Computed minimum direct gaps of crystals that contain oxygen

Calculations with WC, performed in FLEUR MaX-R8.1, yield the minimum direct gaps of the 15 crystals that contain oxygen listed below. The crystal structures had previously been relaxed with r2SCAN. The column of mean atomic masses does not derive from the calculations. It follows from the composition given by the formula.

| crystal | structure | minimum direct gap (eV) | mean atomic mass (u) |
|---|---|---|---|
| FeSbO2F2 | C2/c | 0.6 | 41 |
| SrGeO3 | cubic perovskite | 0.9 | 42 |
| NaCuO2 | Cmc2_1 | 1.4 | 30 |
| TeO3 | R-3c | 1.5 | 44 |
| K3LiO2 | Pn-3m | 1.6 | 26 |
| ScAu2BiO4 | P-3m1 | 1.8 | 89 |
| CeO2 | fluorite | 2.0 | 57 |
| HfSiSn2O8 | Immm | 2.1 | 48 |
| ScAl2BiO6 | P4/mmm | 2.5 | 40 |
| PbTiO3 | P4mm | 2.5 | 61 |
| MgZrO3 | Cm | 3.0 | 33 |
| HfO2 | Pnma | 3.4 | 70 |
| MgO | CsCl type | 3.7 | 20 |
| HfO2 | P2_1/c | 4.1 | 70 |
| Na2MoO4 | spinel | 4.5 | 29 |

Within this table, the minimum direct gap and the mean atomic mass show no clear relation.